## Point defects in crystals that contain silicon: substitution energy and density of states near the Fermi level

For 12 point defects in crystals that contain silicon, substitution energy and density of states near the Fermi level were calculated with r2SCAN in the unnamed code, and the table gives the results.

```
crystal,crystal structure,defect,substitution energy (eV),DOS within 0.4 eV of the Fermi level (states/eV per atom)
HfSi2,Cmcm,"Sc-doped, cell of 30 atoms",-0.17,0.209
CoNi3Si4,Pm,"Al-doped, cell of 32 atoms",0.10,0.275
ZrTi3Si8,Amm2,"Al-doped, cell of 36 atoms",0.23,0.257
CeCo2Si2,I4/mmm,"La-doped, cell of 25 atoms",0.29,1.002
SiGeSn2,P3m1,"Sb-doped, cell of 32 atoms",0.31,0.179
Co3NiSi4,R3,"Pt-doped, cell of 32 atoms",0.64,0.332
Mo5Si3,I4/mcm,"Ga-doped, cell of 32 atoms",0.71,0.598
TaW2Si6,C2/m,"Sc-doped, cell of 45 atoms",0.83,0.199
Si3C,Imm2,"B-doped, cell of 32 atoms",0.89,0.094
Sr2Ni2SiGe,Pmm2,"Al-doped, cell of 24 atoms",0.90,0.764
BaSi2,P6/mmm,"K-doped, cell of 36 atoms",1.47,0.521
NiSi,P2_13,"C-doped, cell of 32 atoms",3.62,0.292
```

At the ends of the substitution energy range stand Sc-doped HfSi2, with -0.17 eV, and C-doped NiSi, with 3.62 eV. Across these crystals, substitution energy and density of states near the Fermi level appear unrelated. Defect energies are for neutral defects, with atoms exchanged with the pure elements.